### Table of computed density of states near the Fermi level and maximum atomic spin moment for crystals that contain iron

This table gives calculated values of the density of states near the Fermi level and maximum atomic spin moment for 19 crystals that contain iron. The calculations used RPBE and were carried out in VASP. The atomic positions and cell shapes were taken from earlier relaxations carried out with PBE. The column for mean atomic mass is derived from the composition of each crystal rather than from the calculations.

| crystal | DOS within 0.2 eV of the Fermi level (states/eV per atom) | max. spin moment of an atom (μB) | mean atomic mass (u) |
|---|---|---|---|
| MnFeCo3Pd3 (P4mm) | 0.939 | 3.7 | 75.9 |
| CrCd2FePt2 (R3m) | 0.722 | 3.7 | 120.5 |
| MnFeNi4Pd2 (P-4m2) | 0.694 | 3.6 | 69.8 |
| MnFeNi4Pt2 (C2/m) | 0.712 | 3.5 | 92.0 |
| Mn2Fe2Ni5Pt (P4mm) | 0.981 | 3.5 | 71.0 |
| Mn3FeSb4 (P2/m) | 0.727 | 3.3 | 88.5 |
| FeCu2SnS4 (I-42m) | 0.291 | 3.2 | 53.7 |
| Fe4C (Pm-3m) | 1.077 | 3.1 | 47.1 |
| LaFeO3 (R-3c) | 0.545 | 2.9 | 48.6 |
| LaFeO3 (cubic perovskite) | 0.473 | 2.8 | 48.6 |
| FePdAs (P-62m) | 1.035 | 2.7 | 79.1 |
| NaFeSn (P6_3/mmc) | 1.200 | 2.7 | 65.8 |
| Fe3N (P6_322) | 0.756 | 2.1 | 45.4 |
| Mn3Ga2Fe3C2 (P-4m2) | 0.751 | 2.1 | 49.6 |
| Ga2Fe3Mo3C2 (P-4m2) | 0.815 | 1.9 | 61.9 |
| V3Ga2Fe3C2 (P-4m2) | 0.862 | 1.9 | 48.4 |
| Cr3Ga2Fe3C2 (P-4m2) | 0.769 | 1.6 | 48.7 |
| Mn3FeP4 (Pm) | 0.581 | 1.6 | 43.1 |
| FeSi2 (fluorite) | 0.812 | 0.3 | 37.3 |

The 3 crystals that contain platinum have a mean maximum atomic spin moment of 3.6 μB, while the remaining crystals have a mean of 2.5 μB. The table shows a tendency for the mean atomic mass to increase along with the maximum atomic spin moment, such that crystals with a larger maximum atomic spin moment mostly have a higher mean atomic mass. A counterexample is provided by Fe4C and Ga2Fe3Mo3C2. With a maximum atomic spin moment of 3.1 μB, Fe4C exceeds the 1.9 μB of Ga2Fe3Mo3C2 in this respect, yet its mean atomic mass is lower: 47.1 u, as opposed to 61.9 u for Ga2Fe3Mo3C2.